Here are the mean nearest-neighbour distance, formation energy and density of 11 crystals that contain boron. None of these values is taken from experiment: each comes from my own r2SCAN calculation in VASP.

```
crystal	mean nearest-neighbour distance (Å)	formation energy (eV/atom)	density (g/cm³)
InBN2 (P-6m2)	1.9481	0.963	5.46
MgAlB4 (Immm)	1.9697	-0.160	2.95
InBAsN (R3m)	1.9714	-0.103	6.52
PtB (P6_3/mmc)	1.9801	0.198	15.17
V3MnAl2B4 (Cm)	2.0319	-0.561	5.16
B2SbP (P-4m2)	2.0742	0.063	4.94
MoB (Cmcm)	2.0828	-0.507	8.58
BP (NiAs type)	2.1753	0.867	3.37
NbGe2B (P3m1)	2.2699	0.219	6.02
Al3InBAs5 (R3m)	2.3683	-0.300	4.35
Al2In4B2Sb3As5 (C2)	2.3795	-0.105	5.28
```

- I find the highest formation energy for InBN2 (0.963 eV/atom) and the lowest for V3MnAl2B4 (-0.561 eV/atom).
- In this table I find no clear relation between the mean nearest-neighbour distance and the formation energy.
- Of the crystals in the table, 4 contain aluminium. Their mean formation energy is -0.282 eV/atom, against 0.243 eV/atom for the remaining ones.